## Crystals that contain indium: calculated Poisson's ratio, mean nearest-neighbour distance and Young's modulus

The values in the table were obtained from MACE-MPA-0 calculations in MACE and cover the Poisson's ratio, mean nearest-neighbour distance and Young's modulus of 20 crystals that contain indium.

| crystal | Poisson's ratio | mean nearest-neighbour distance (Å) | Young's modulus (GPa) |
|---|---|---|---|
| ScAl2InO6 (R32) | 0.2919 | 1.98 | 237.09 |
| AlGaIn6N8 (P3m1) | 0.2960 | 2.03 | 157.67 |
| YSc3In2N6 (Cm) | 0.2299 | 2.25 | 268.88 |
| ScInN2 (Pmm2) | 0.2425 | 2.27 | 261.08 |
| YScIn2N4 (Imma) | 0.2413 | 2.34 | 247.19 |
| Al2Ga2InAs2P3 (Cm) | 0.2942 | 2.42 | 98.10 |
| Al2In2AsP3 (Cmm2) | 0.3073 | 2.45 | 92.65 |
| Li2ScInS4 (P222_1) | 0.3138 | 2.47 | 39.09 |
| AlIn5As2P4 (Cm) | 0.3185 | 2.51 | 73.71 |
| GaIn2AsP2 (I-4m2) | 0.3074 | 2.52 | 73.87 |
| AlGa2In2SbAs4 (Cm) | 0.2990 | 2.54 | 66.07 |
| GaIn5As5P (Cm) | 0.3089 | 2.59 | 63.38 |
| AlGaIn2Sb3As (Amm2) | 0.3025 | 2.66 | 55.37 |
| In2SbP (P-4m2) | 0.3284 | 2.68 | 50.61 |
| Ga3In5Ir4 (P-43m) | 0.4523 | 2.69 | 28.58 |
| InAuSb2 (P-4m2) | 0.4184 | 2.73 | 21.00 |
| In3AgAu (C2) | 0.4272 | 2.88 | 20.05 |
| In3Au (Immm) | 0.4362 | 2.97 | 15.73 |
| InTlTe2 (I4/mcm) | 0.2940 | 3.06 | 25.95 |
| NaIn2 (I4/mmm) | 0.3256 | 3.32 | 24.01 |

The highest Poisson's ratio in the table was found for Ga3In5Ir4 (0.4523), the lowest Poisson's ratio for YSc3In2N6 (0.2299). The Young's modulus and the Poisson's ratio mostly ran in opposite directions: crystals with a higher Young's modulus generally showed a lower Poisson's ratio. Comparing AlIn5As2P4 with InTlTe2 went against the tendency: the Young's modulus of AlIn5As2P4 was higher (73.71 GPa against 25.95 GPa), yet its Poisson's ratio was higher (0.3185 against 0.2940). Averaged over the 3 crystals that contain gold, the Poisson's ratio was 0.4273. For the other crystals, the mean was 0.3031.